This table contains the minimum direct gap and formation energy of 9 crystals that contain nitrogen. All values were obtained from calculations with RPBE in VASP.

| crystal | structure | minimum direct gap (eV) | formation energy (eV/atom) |
|---|---|---|---|
| Sc5AlN6 | P2/m | 0.255 | -1.559 |
| Sc5GaN6 | P2/m | 0.416 | -1.388 |
| Sc3In2N5 | I4/mmm | 0.471 | -0.828 |
| ZnSiN2 | R3m | 0.507 | -0.316 |
| ScInN2 | P4/mmm | 0.512 | -0.572 |
| ScAlN2 | Pmmn | 0.972 | -1.304 |
| Ge2N2O | Cmc2_1 | 2.408 | -0.344 |
| HfSi2N4 | I-42d | 3.158 | -0.975 |
| Si2N2O | Cmc2_1 | 4.953 | -1.495 |

There is no evident relation in this table between the minimum direct gap of a crystal and its formation energy. Among these crystals, the formation energy is highest for ZnSiN2 (-0.316 eV/atom) and lowest for Sc5AlN6 (-1.559 eV/atom).